Table of effective electron mass and minimum direct gap for crystals that contain phosphorus

The table lists the effective electron mass and minimum direct gap of 13 crystals that contain phosphorus, calculated with GFN1-xTB in tblite 0.8.0.

| crystal | structure | electron mass (mₑ) | minimum direct gap (eV) |
|---|---|---|---|
| GaB7P4N4 | Pmm2 | 0.3 | 0.53 |
| GaB3P2N2 | R3m | 0.3 | 0.62 |
| AlB7P4N4 | Pmm2 | 0.3 | 0.48 |
| GaB4P2N3 | R3m | 0.5 | 0.79 |
| B3P2N | Cmc2_1 | 0.6 | 1.97 |
| B2PN | R3m | 0.7 | 1.30 |
| GaB3PN3 | Pmm2 | 0.7 | 1.18 |
| AlB5P3N3 | C2 | 0.7 | 1.73 |
| B4PN3 | Imm2 | 0.8 | 1.15 |
| AlB3PN3 | Imm2 | 0.9 | 1.77 |
| B4PN3 | R-3m | 1.0 | 2.40 |
| B3P2N | Imm2 | 1.1 | 2.41 |
| AlB4P2N3 | Cm | 1.3 | 1.29 |

A larger effective electron mass mostly goes with a larger minimum direct gap. An exception is B4PN3 (Imm2): its effective electron mass is larger than that of B3P2N (Cmc2_1) (0.8 mₑ against 0.6 mₑ), yet its minimum direct gap is smaller (1.15 eV against 1.97 eV). For the 4 crystals that contain gallium, the minimum direct gap averages 0.78 eV. The remaining crystals average 1.61 eV. The minimum direct gap of B3P2N (Imm2), 2.41 eV, is the largest in the table, and that of AlB7P4N4, 0.48 eV, is the smallest. Such calculations leave open whether each crystal here can actually be made, and a few are known only on paper.